# Minimum direct gaps for crystals that contain sulfur

The table below gives calculated minimum direct gaps for 15 crystals that contain sulfur, obtained with PBEsol as implemented in GPAW 26.7.0. The calculations use structures previously relaxed with a different method, rev-vdW-DF2. The mean atomic mass is not a calculated result. It follows directly from the chemical formula.

| crystal | minimum direct gap (eV) | mean atomic mass (u) |
|---|---|---|
| ZrSnSe2S2 (P3m1) | 0.85 | 72 |
| PdPtSe3S (P2_1) | 0.65 | 95 |
| HfPtS4 (P2/m) | 0.84 | 84 |
| Ga4TeSe2S (Cm) | 0.80 | 75 |
| Ge4Se3S (Pmm2) | 0.63 | 70 |
| Pb4SeS3 (P4/mmm) | 0.16 | 125 |
| GeS (R3m) | 0.44 | 52 |
| Mg3CdS4 (P4mm) | 0.52 | 39 |
| Ge3SnSe3S (Pm) | 0.78 | 76 |
| WTeS (Pm) | 0.73 | 114 |
| WMoTe3S (P3m1) | 0.78 | 116 |
| ZrSn3Se4S4 (P3m1) | 0.75 | 74 |
| Ge2SbS2I3 (Cmcm) | 0.67 | 89 |
| GeSnSeS (Pm) | 0.83 | 76 |
| ZnSnS2 (P-6m2) | 1.37 | 62 |

Of the crystals listed, Pb4SeS3 has the smallest minimum direct gap (0.16 eV) and ZnSnS2 the largest (1.37 eV). The mean atomic mass of a crystal here gives little indication of its minimum direct gap. The mean minimum direct gap is 0.92 eV for the 5 crystals that contain tin and 0.62 eV for those that do not.